The lattice parameter a and formation energy of crystals of space group I4_1md that contain nickel

Each of the 8 crystals of space group I4_1md that contain nickel below appears with its lattice parameter a and formation energy. The values come from calculations with PBE in VASP.

| crystal | a (Å) | formation energy (eV/atom) |
|---|---|---|
| CaNiSb | 4.305 | -0.64 |
| Sr3Ni3SbAs2 | 4.333 | -0.71 |
| HoNiP | 3.866 | -1.23 |
| LaNiSi | 4.189 | -0.73 |
| CaNiAs | 4.091 | -0.82 |
| Dy2Al7Ni | 5.878 | -0.43 |
| La2Al7Ni | 6.174 | -0.50 |
| La2Cr7Ni | 5.682 | 0.37 |

HoNiP has the smallest lattice parameter a of the set and La2Al7Ni the largest, with 3.866 Å and 6.174 Å. On the whole, the formation energy grows with the lattice parameter a: where the lattice parameter a is larger, the formation energy is mostly higher too. Compare La2Al7Ni with La2Cr7Ni: the lattice parameter a of La2Al7Ni, 6.174 Å, exceeds that of La2Cr7Ni, 5.682 Å, yet the formation energy of La2Al7Ni, -0.50 eV/atom, is lower than the 0.37 eV/atom of La2Cr7Ni.